This table covers 9 crystals that contain platinum. It gives their densities of states near the Fermi level, calculated with LDA. The program was Quantum ESPRESSO. The geometries come from an earlier relaxation with PBEsol. The mean atomic mass is taken directly from the formula. A calculated result says nothing about synthesis. Some of these crystals are known only on paper.

```
crystal            mean atomic mass (u)  DOS within 0.2 eV of the Fermi level (states/eV per atom)
AgPtMo6 (Pm-3)                    109.8                                                      0.878
La2GaPt2As (Imm2)                 135.4                                                      0.487
PdPtIr2Si4 (Pm)                    99.8                                                      0.153
NiPd2PtSi4 (Pm)                    72.4                                                      0.279
MnFeNiPt (P4mm)                    91.1                                                      0.914
CoPtIr2Si4 (Pm)                    93.8                                                      0.264
AuPtGe2 (Pnnm)                    134.3                                                      0.383
NiPtSi2 (P4mm)                     77.5                                                      0.251
PtGe (Pnma)                       133.9                                                      0.245
```

The density of states near the Fermi level does not predict the mean atomic mass here. No clear tendency is visible. Of all entries, MnFeNiPt has the highest density of states near the Fermi level: 0.914 states/eV per atom. At the other end is PdPtIr2Si4, with 0.153 states/eV per atom. Crystals that contain silicon: 4 entries, mean density of states near the Fermi level 0.237 states/eV per atom. All others: mean density of states near the Fermi level 0.581 states/eV per atom.